### Computed band gaps of crystals with the zinc-blende structure

The table lists band gaps for 13 crystals with the zinc-blende structure, calculated at the LAK level with VASP 6.6.1. Structures were relaxed beforehand with PBE. Mean atomic masses derive from the chemical formulas, not from the calculations.

| crystal | band gap (eV) | mean atomic mass (u) |
|---|---|---|
| GaN | 2.34 | 41.87 |
| GeSn | 0.00 | 95.67 |
| AlSb | 1.68 | 74.37 |
| InP | 1.40 | 72.90 |
| GaP | 2.28 | 50.35 |
| HgSe | 0.00 | 139.78 |
| NiSb | 0.00 | 90.23 |
| CdAs | 0.00 | 93.67 |
| HgTe | 0.00 | 164.09 |
| ZnTe | 1.87 | 96.49 |
| SiC | 2.20 | 20.05 |
| AlAs | 2.19 | 50.95 |
| NiSi | 0.00 | 43.39 |

The mean atomic mass barely separates GeSn (95.67 u) from ZnTe (96.49 u), whereas the band gap does: 0.00 eV against 1.87 eV. A higher mean atomic mass tends to go with a smaller band gap. Counter to this, the band gap of ZnTe (1.87 eV) is larger than that of NiSi (0.00 eV), although ZnTe has the higher mean atomic mass (96.49 u against 43.39 u).